The table below lists the defect formation energy and maximum shift of a host atom of 10 point defects in crystals that contain scandium, all calculated with PBEsol in VASP 6.6.1.

| crystal | crystal structure | defect | defect formation energy (eV) | max. shift of a host atom (Å) |
|---|---|---|---|---|
| MgSc2Se4 | spinel | Mg interstitial, cell of 29 atoms | 0.31 | 1.958 |
| Sc4Te3Se3 | C2 | Se vacancy (site 1 of 2), cell of 29 atoms | 2.26 | 0.888 |
| YSc2In3N6 | P3m1 | N interstitial, cell of 37 atoms | 2.53 | 0.601 |
| YScTa2O8 | P2 | Y-on-Ta antisite (site 2 of 2), cell of 24 atoms | 4.33 | 0.321 |
| Sc3BiO6 | R3 | Sc-on-Bi antisite, cell of 40 atoms | -5.64 | 0.283 |
| Sc2BC2 | I4/mmm | Sc vacancy, cell of 24 atoms | 5.42 | 0.268 |
| YSc3InN5 | R3m | H interstitial, cell of 31 atoms | 0.64 | 0.145 |
| Sc2Al3InN6 | Cm | In-on-Al antisite (site 2 of 3), cell of 36 atoms | 3.49 | 0.137 |
| YSc3O6 | R3 | Y-on-Sc antisite (site 3 of 3), cell of 40 atoms | 0.43 | 0.095 |
| Sc2Ni2SnTe | R3m | Sc vacancy (site 1 of 2), cell of 23 atoms | 3.29 | 0.067 |

The defect formation energy and the maximum shift of a host atom show no obvious connection across these crystals. The maximum shift of a host atom ranges from 0.067 Å for the Sc vacancy in Sc2Ni2SnTe up to 1.958 Å for the Mg interstitial in MgSc2Se4. The defects are neutral, and their energies refer to atoms exchanged with the pure elements.